## On the Young's modulus and Poisson's ratio of crystals of space group Pmn2_1

In the table that follows, 6 crystals of space group Pmn2_1 are listed together with their Young's modulus and Poisson's ratio, as calculated with PBE+D3(BJ) in VASP 6.6.1.

| crystal | Young's modulus (GPa) | Poisson's ratio |
|---|---|---|
| W2TeS3 | 109.19 | 0.1947 |
| WMoTe2Se2 | 74.83 | 0.2422 |
| Sb2S2IBr | 33.03 | 0.2567 |
| BiSbS2I2 | 31.86 | 0.2607 |
| Sb4Te3Se3 | 31.27 | 0.3360 |
| Bi2PICl2 | 22.67 | 0.3098 |

In general, a higher Poisson's ratio is accompanied by a lower Young's modulus, although the relation is not strict. Comparison of Sb4Te3Se3 with Bi2PICl2 shows a departure from this pattern. The Poisson's ratio of Sb4Te3Se3 is higher (0.3360 compared with 0.3098), whereas its Young's modulus is higher (31.27 GPa compared with 22.67 GPa).